# Band gap and formation energy of crystals of space group Cm that contain silver

The values in the table were obtained from PBEsol calculations in CP2K and cover the band gap and formation energy of 6 crystals of space group Cm that contain silver. The mean atomic mass in the table was not a result of the calculations but followed from the formula of each crystal.

| crystal | band gap (eV) | mean atomic mass (u) | formation energy (eV/atom) |
|---|---|---|---|
| TaAg2Pt2 | 0.000 | 157.37 | −0.265 |
| Ag10P2S8I3Cl | 0.912 | 75.55 | −0.253 |
| Co2CuAg | 0.000 | 72.32 | 0.318 |
| Ba2CuAgO3 | 1.462 | 70.58 | −1.570 |
| Ag10P2S8ICl3 | 1.160 | 67.93 | −0.291 |
| Al3Co2Ag | 0.000 | 51.11 | −0.204 |

A larger band gap tended to go with a lower formation energy in this set. The tendency did not hold for Ag10P2S8I3Cl and TaAg2Pt2. Although the band gap of Ag10P2S8I3Cl was larger (0.912 eV, compared with 0.000 eV), its formation energy came out higher (−0.253 eV/atom, compared with −0.265 eV/atom). Of the crystals in the table, Co2CuAg had the highest formation energy, at 0.318 eV/atom, and Ba2CuAgO3 the lowest formation energy, at −1.570 eV/atom.

The band gaps came from PBEsol, which usually gives values below those measured.